Below are volume per atom and density for 13 crystals with the fcc structure. The values were computed with HSE06, using the unnamed plane-wave code.

```
crystal  volume per atom (Å³)  density (g/cm³)
Ag                       17.9             9.99
Zn                       15.1             7.20
Ni                       10.7             9.07
Ca                       43.1             1.54
Sr                       58.6             2.48
Rb                       92.0             1.54
Al                       16.2             2.77
Na                       37.8             1.01
Bi                       30.9            11.23
Cu                       11.9             8.83
Sn                       27.3             7.22
Pd                       14.9            11.86
In                       26.8             7.12
```

The volume per atom of Rb, 92.0 Å³, is the largest in the table. That of Ni, 10.7 Å³, is the smallest. The table shows a tendency toward a lower density in crystals with a larger volume per atom. Bi and Zn depart from this. The volume per atom of Bi is larger (30.9 Å³ against 15.1 Å³), but its density is higher (11.23 g/cm³ against 7.20 g/cm³). Although Bi has the larger volume per atom, it is the denser of the two. The reason is its mean atomic mass of 209.0 u, compared with 65.4 u for Zn. Density is mean atomic mass over volume per atom. Likewise, Sn has a larger volume per atom than Al (27.3 Å³ against 16.2 Å³) and still a higher density (7.22 g/cm³ against 2.77 g/cm³). Mean atomic mass: 118.7 u for Sn, 27.0 u for Al. This explains why Sn is denser than Al even though its volume per atom is larger, because density equals mean atomic mass over volume per atom. Although Zn and Pd are nearly equal in volume per atom, at 15.1 Å³ and 14.9 Å³, their density differs clearly, at 7.20 g/cm³ and 11.86 g/cm³.